The table below listed the static permittivity, refractive index, mean nearest-neighbour distance and birefringence of 12 crystals that contain beryllium, all calculated with PBEsol in VASP 6.6.1.

```
crystal	static relative permittivity	long-wavelength refractive index	mean nearest-neighbour distance (Å)	birefringence, extraordinary less ordinary index
ZnBeTe2 (P-4m2)	10.03	2.87	2.496	0.0108
Zn3BeSe4 (P-43m)	9.62	2.64	2.323	0.0000
BeGeN2 (I-42d)	9.47	2.30	1.792	0.0167
ZnBeSe2 (P-4m2)	9.10	2.59	2.295	0.0176
ZnBeSe2 (R3m)	9.06	2.58	2.279	0.0303
MgBe3Te4 (P-43m)	8.85	2.66	2.502	0.0000
ZnBeSe2 (P3m1)	8.81	2.57	2.284	0.0668
BeSiN2 (I-42d)	8.55	2.15	1.752	0.0093
Mg3BeTe4 (P-43m)	8.42	2.48	2.590	0.0000
ZnBe3O4 (I-42m)	8.11	1.87	1.696	-0.0054
BeF2 (P3_121)	3.50	1.35	1.552	0.0033
BeF2 (P6_222)	3.37	1.33	1.551	0.0023
```

The mean nearest-neighbour distance was largest for Mg3BeTe4 and smallest for BeF2 (P6_222), with values of 2.590 Å and 1.551 Å. On the whole, the refractive index was higher where the mean nearest-neighbour distance was larger. For Mg3BeTe4 compared with Zn3BeSe4, the tendency was reversed. The mean nearest-neighbour distance was 2.590 Å against 2.323 Å, while the refractive index was 2.48 against 2.64, so Mg3BeTe4 had the larger mean nearest-neighbour distance and still the lower refractive index.